This page collects calculated change in volume per atom and distance to the site's neighbours for 9 point defects in crystals that contain silicon. The calculations used PET-OMat-S in UPET.

```
crystal     crystal structure                                          defect  change in volume (%)  mean distance to neighbours (Å)
CoIrSi4                  R-3m                      Au-doped, cell of 24 atoms                   1.0                            2.566
NiSi3P4                 I-42m                      Ga-doped, cell of 32 atoms                   0.9                            2.361
Si3GeO8                  Immm                      Ag-doped, cell of 36 atoms                   4.1                            2.010
SiC                     I-4m2  25% B, +0.5% biaxial strain in the (001) plane                   4.5                            1.980
Si3Ge                   P-3m1                      Ga-doped, cell of 32 atoms                   0.3                            2.395
Si6SnC7                   R3m                                         14.3% P                   8.4                            2.243
Co3Ni2Si10               C2/m                      Mn-doped, cell of 30 atoms                   0.5                            2.329
TiSiC2                    R3m                      Zr-doped, cell of 28 atoms                   1.8                            2.153
RuSi                CsCl type                                        3.12% Pd                   0.4                            2.599
```

Where the change in volume per atom is larger, the distance to the site's neighbours is usually smaller. The tendency does not hold for Au-doped CoIrSi4 compared with Mn-doped Co3Ni2Si10. Au-doped CoIrSi4 has the larger change in volume per atom, 1.0 % against 0.5 %. Its distance to the site's neighbours of 2.566 Å is still larger than the 2.329 Å of Mn-doped Co3Ni2Si10. Of all entries, RuSi with 3.12% Pd has the largest distance to the site's neighbours, 2.599 Å. SiC with 25% B has the smallest one, 1.980 Å. The 3 crystals that contain carbon have a mean distance to the site's neighbours of 2.125 Å. The others average 2.377 Å.